Calculations with PET-OMat-S in UPET give the density and transverse speed of sound of the 16 crystals of space group C2/m collected in the table.

| crystal | density (g/cm³) | transverse speed of sound (km/s) |
|---|---|---|
| Si | 2.196 | 4.9 |
| Li2VMn3O8 | 3.962 | 3.7 |
| K2BiSbS4 | 4.098 | 2.4 |
| Si3Pb2 | 5.976 | 2.0 |
| ScAlGa6N8 | 6.336 | 4.6 |
| Sc2GaIn2N5 | 6.442 | 4.0 |
| Hf2TiVO8 | 6.946 | 3.8 |
| Hf2TiNbO8 | 7.138 | 3.6 |
| ZrTi2Mo2N5 | 7.172 | 3.6 |
| Nb5Te2S2 | 7.427 | 2.8 |
| VW2Si6 | 8.065 | 4.3 |
| MnFeCo2 | 8.242 | 3.1 |
| Zr5HfN6 | 8.247 | 4.0 |
| Co3Ni2 | 9.050 | 3.3 |
| TaNb2C3 | 9.806 | 3.7 |
| Ta3Nb2C5 | 11.575 | 3.9 |

Looking down the column for transverse speed of sound, we find the highest value for Si (4.9 km/s) and the lowest for Si3Pb2 (2.0 km/s). The transverse speed of sound and the density of these crystals do not appear to be related in any clear way.